For 14 films that contain bromine, the table gives the band gap and ionisation energy as calculated with HSE06 in VASP. The geometries come from an earlier relaxation with PBEsol.

```json
[
  {"crystal": "CaCdAsBr(11-20)", "crystal structure": "P-6m2", "film": "7.2 Å", "band gap (eV)": 2.453, "ionisation energy (eV)": 5.0},
  {"crystal": "Cs2SnBrCl5(100)", "crystal structure": "I4mm", "film": "14.8 Å", "band gap (eV)": 3.645, "ionisation energy (eV)": 7.9},
  {"crystal": "Cd2AsBr(11-20)", "crystal structure": "P3m1", "film": "4.4 Å", "band gap (eV)": 2.681, "ionisation energy (eV)": 6.0},
  {"crystal": "Mg3BrF5(110)", "crystal structure": "–", "film": "10 Å, Br at the surface", "band gap (eV)": 2.367, "ionisation energy (eV)": 5.6},
  {"crystal": "Cs2Ga2Br3Cl3(110)", "crystal structure": "Fmm2", "film": "11.3 Å", "band gap (eV)": 1.635, "ionisation energy (eV)": 6.0},
  {"crystal": "CsPbBr3(010)", "crystal structure": "Pnma", "film": "4.5 Å", "band gap (eV)": 4.685, "ionisation energy (eV)": 7.0},
  {"crystal": "Cu5Br2Cl3(110)", "crystal structure": "–", "film": "9 Å, Br at the surface", "band gap (eV)": 2.561, "ionisation energy (eV)": 6.2},
  {"crystal": "In2IBr(010)", "crystal structure": "Amm2", "film": "11.6 Å", "band gap (eV)": 1.728, "ionisation energy (eV)": 5.1},
  {"crystal": "Tl2BrCl(11-20)", "crystal structure": "R-3m", "film": "9.1 Å", "band gap (eV)": 3.735, "ionisation energy (eV)": 6.0},
  {"crystal": "SiGe3Br(010)", "crystal structure": "–", "film": "13 Å, H-capped, Br at the surface", "band gap (eV)": 0.946, "ionisation energy (eV)": 5.8},
  {"crystal": "Li2BrCl(11-20)", "crystal structure": "P3m1", "film": "4.0 Å", "band gap (eV)": 6.688, "ionisation energy (eV)": 8.4},
  {"crystal": "SrCaPBr(110)", "crystal structure": "–", "film": "9 Å, Ca at the surface", "band gap (eV)": 1.318, "ionisation energy (eV)": 3.7},
  {"crystal": "Cs2PtBr6(110)", "crystal structure": "–", "film": "8 Å, Br at the surface", "band gap (eV)": 2.758, "ionisation energy (eV)": 7.2},
  {"crystal": "NaBr(110)", "crystal structure": "rock salt", "film": "8.4 Å", "band gap (eV)": 4.878, "ionisation energy (eV)": 6.9}
]
```

Where the band gap is larger, the ionisation energy is mostly higher too. A counterexample is CaCdAsBr(11-20), whose band gap of 2.453 eV is larger than the 1.635 eV of Cs2Ga2Br3Cl3(110), while its ionisation energy, 5.0 eV, is lower than the 6.0 eV found for Cs2Ga2Br3Cl3(110). The band gap of Li2BrCl(11-20), 6.688 eV, is the largest in the table, and that of SiGe3Br(010), 0.946 eV, is the smallest.